## Calculated band gap, ionisation energy and electron affinity for films with (111) faces

Listed are 10 films with (111) faces. For each, band gap, ionisation energy and electron affinity were calculated with PBE, using the unnamed code.

\begin{tabular}{lrrrrr}
\hline
crystal & crystal structure & film & band gap (eV) & ionisation energy (eV) & electron affinity (eV) \\
\hline
CdF2(111) & fluorite & 19.0 Å & 3.0 & 8.3 & 5.247 \\
SrF2(111) & fluorite & 10.2 Å & 6.3 & 7.7 & 1.373 \\
Cd3H2F4(111) & – & 10 Å, H at the surface & 2.2 & 5.6 & 3.391 \\
Ge(111) & diamond & 6.7 Å, H-capped & 0.6 & 4.6 & 4.085 \\
Li2Se(111) & antifluorite & 17.4 Å & 3.2 & 4.6 & 1.419 \\
Cd3Br2F4(111) & – & 10 Å, Br at the surface & 2.1 & 7.1 & 5.056 \\
C(111) & diamond & 18.6 Å, H-capped & 2.6 & 3.4 & 0.831 \\
Tl2SnCl6(111) & Fm-3m & 5.9 Å & 2.8 & 7.4 & 4.607 \\
Cd3Cl2F4(111) & – & 10 Å, Cl at the surface & 2.9 & 8.2 & 5.288 \\
Cs2SnI6(111) & Fm-3m & 13.9 Å & 0.5 & 5.7 & 5.234 \\
\hline
\end{tabular}

Ionisation energy and electron affinity tend to rise together across the table. SrF2(111) and Ge(111) do not follow this tendency. The ionisation energy of SrF2(111) is higher (7.7 eV vs. 4.6 eV), yet its electron affinity is smaller than that of Ge(111) (1.373 eV vs. 4.085 eV). Ionisation energy: maximum 8.3 eV for CdF2(111), minimum 3.4 eV for C(111).